The table below contains 6 films that contain fluorine. For each of them it gives the ionisation energy and mean nearest-neighbour distance, which were calculated with PBEsol using SIESTA.

```
crystal	crystal structure	film	ionisation energy (eV)	mean nearest-neighbour distance (Å)
Na2ClF(110)	P4/mmm	13.3 Å	6.540	2.480
BaSrF4(11-20)	R-3m	8.6 Å	6.063	2.466
CsNaF2(11-20)	R-3m	5.7 Å	4.746	2.429
CaF2(111)	fluorite	9.4 Å	7.873	2.341
NaF(001)	rock salt	11.6 Å	6.688	2.318
MgF2(100)	rutile	9.3 Å	9.094	1.971
```

In most cases, a crystal whose ionisation energy is higher has a mean nearest-neighbour distance that is smaller, although there are exceptions. Compare Na2ClF(110) with CsNaF2(11-20). Although Na2ClF(110) has the higher ionisation energy (6.540 eV, against 4.746 eV for CsNaF2(11-20)), its mean nearest-neighbour distance of 2.480 Å is larger than the 2.429 Å of CsNaF2(11-20). If the table is split into the 3 crystals that contain sodium and the rest, the mean ionisation energy is 5.991 eV for the first group and 7.677 eV for the second.